The table lists formation energy, net spin moment per atom and degree of spin polarisation near the Fermi level for 6 crystals that contain phosphorus. All values were calculated with PBE in GPAW.

\begin{tabular}{lrrrr}
\hline
crystal & structure & formation energy (eV/atom) & net moment per atom (μB) & degree of spin polarisation (\%) \\
\hline
HfMnP & P4/nmm & -0.99 & 0.58 & 32 \\
Cs2TiAsP & Immm & -0.28 & 0.16 & 6 \\
MnCdPI & P3m1 & -0.06 & 0.99 & 19 \\
Fe2PI & P-6m2 & 0.10 & 0.93 & 41 \\
InCo4P & P-6m2 & 0.16 & 0.53 & 50 \\
FeAuP & P-62m & 0.31 & 0.88 & 33 \\
\hline
\end{tabular}

Crystals with a higher degree of spin polarisation near the Fermi level mostly have a higher formation energy as well. HfMnP and Cs2TiAsP break the trend. The degree of spin polarisation near the Fermi level is higher for HfMnP (32 %) than for Cs2TiAsP (6 %). The formation energy is lower for HfMnP (−0.99 eV/atom) than for Cs2TiAsP (−0.28 eV/atom). FeAuP has the highest formation energy in the table, 0.31 eV/atom. The lowest formation energy belongs to HfMnP, with −0.99 eV/atom.